Crystals that contain gold: c-axis Drude plasma energy, maximum zone-centre phonon frequency without LO shift and basal-plane product of resistivity and mean free path

The table below lists the c-axis Drude plasma energy, maximum zone-centre phonon frequency without LO shift and basal-plane product of resistivity and mean free path of 10 crystals that contain gold, all calculated with r2SCAN in the unnamed plane-wave code.

```
crystal   structure  c-axis Drude plasma energy (eV)  max. phonon at Γ, no LO shift (cm⁻¹)  basal-plane product of resistivity and mean free path (×10⁻¹⁶ Ω m²)
InNi2Au      P4/mmm                             4.22                                 221.7                                                               26.506
InAuPd2      P4/mmm                             4.64                                 178.2                                                               28.271
La2CuAu      P4/mmm                             4.76                                 112.2                                                               11.006
MgAuSn       P6_3mc                             5.62                                 219.9                                                               12.746
InAgAuPd       P3m1                             6.06                                 185.1                                                               13.311
AuPt           R-3m                             6.52                                 165.3                                                                7.333
LiAuGe     P6_3/mmc                             7.89                                 330.8                                                               13.321
Cu2AuSn        P3m1                             8.31                                 215.5                                                                8.319
InCu2Au      P4/mmm                             8.52                                 185.7                                                                8.404
InCuAu2      I4/mmm                             9.38                                 155.7                                                                8.848
```

The c-axis Drude plasma energy ranges from 4.22 eV for InNi2Au up to 9.38 eV for InCuAu2. Broadly speaking, where the c-axis Drude plasma energy is higher, the basal-plane product of resistivity and mean free path is smaller. Compared with La2CuAu, LiAuGe has the higher c-axis Drude plasma energy (7.89 eV against 4.76 eV), yet its basal-plane product of resistivity and mean free path of 13.321 ×10⁻¹⁶ Ω m² is larger than the 11.006 ×10⁻¹⁶ Ω m² of La2CuAu. InCuAu2 and AuPt form another exception: InCuAu2 has the higher c-axis Drude plasma energy (9.38 eV against 6.52 eV), yet its basal-plane product of resistivity and mean free path of 8.848 ×10⁻¹⁶ Ω m² is larger than that of AuPt, which is 7.333 ×10⁻¹⁶ Ω m². The mean c-axis Drude plasma energy is 7.74 eV for the 4 crystals that contain copper, and 5.82 eV for those that do not.